## Summary of lattice parameter a and minimum optical phonon frequency for crystals with the Heusler structure that contain copper

All values in the table are calculated. They cover the lattice parameter a and minimum optical phonon frequency of 10 crystals with the Heusler structure that contain copper and come from PBEsol runs in VASP 6.6.1.

<table>
<tr><th>crystal</th><th>a (Å)</th><th>min. optical phonon at Γ (cm⁻¹)</th></tr>
<tr><td>LiAl2Cu</td><td>5.99</td><td>187.7</td></tr>
<tr><td>LaInCu2</td><td>6.78</td><td>87.1</td></tr>
<tr><td>TiNi2Cu</td><td>5.73</td><td>169.8</td></tr>
<tr><td>LuInCu2</td><td>6.45</td><td>117.4</td></tr>
<tr><td>AlCu2Ru</td><td>5.86</td><td>185.3</td></tr>
<tr><td>AlCu2Pt</td><td>5.92</td><td>165.4</td></tr>
<tr><td>ZrInCu2</td><td>6.35</td><td>135.3</td></tr>
<tr><td>GaCoCu2</td><td>5.71</td><td>176.5</td></tr>
<tr><td>Cu2AgGe</td><td>6.07</td><td>127.0</td></tr>
<tr><td>Al2CoCu</td><td>5.78</td><td>159.1</td></tr>
</table>

The lattice parameter a generally runs against the minimum optical phonon frequency: where one is higher, the other is usually smaller. The tendency does not hold for LiAl2Cu against TiNi2Cu: the minimum optical phonon frequency is higher for LiAl2Cu (187.7 cm⁻¹ against 169.8 cm⁻¹), whereas its lattice parameter a is larger (5.99 Å against 5.73 Å). The highest minimum optical phonon frequency belongs to LiAl2Cu (187.7 cm⁻¹), the lowest minimum optical phonon frequency to LaInCu2 (87.1 cm⁻¹). The mean minimum optical phonon frequency is 113.3 cm⁻¹ for the 3 crystals that contain indium and 167.3 cm⁻¹ for the others.